# Maximum zone-centre phonon frequency without LO shift and volume per atom of crystals that contain iodine

This table contains 12 crystals that contain iodine together with their maximum zone-centre phonon frequency without LO shift and volume per atom, each calculated with PBEsol as implemented in VASP.

| crystal | structure | max. phonon at Γ, no LO shift (cm⁻¹) | volume per atom (Å³) |
|---|---|---|---|
| K2IBrO6 | Cm | 783.36 | 16.868 |
| CsNaI2O8 | R-3m | 840.30 | 18.368 |
| YTi2S4I | P4/mmm | 380.49 | 24.520 |
| CuI | zinc blende | 145.32 | 26.249 |
| MgInSe2I | P2/m | 298.73 | 28.391 |
| TlAgI2 | P4/mmm | 105.45 | 30.188 |
| KICl2 | R-3m | 261.44 | 31.369 |
| KCuAgI3 | Pmm2 | 145.19 | 32.389 |
| K2PtI6 | P4/mnc | 182.99 | 36.310 |
| TlGeI2Br | Cm | 139.69 | 38.851 |
| CsRbPtI6 | F-43m | 182.52 | 39.175 |
| CsPbIBr2 | P4/mmm | 88.98 | 43.456 |

With some exceptions, the crystals with a larger volume per atom are those with a lower maximum zone-centre phonon frequency without LO shift. Although the volume per atom of CsRbPtI6 (39.175 Å³) is larger than that of TlAgI2 (30.188 Å³), the maximum zone-centre phonon frequency without LO shift of CsRbPtI6 (182.52 cm⁻¹) is higher than that of TlAgI2 (105.45 cm⁻¹). The volume per atom ranges from 16.868 Å³ for K2IBrO6 to 43.456 Å³ for CsPbIBr2.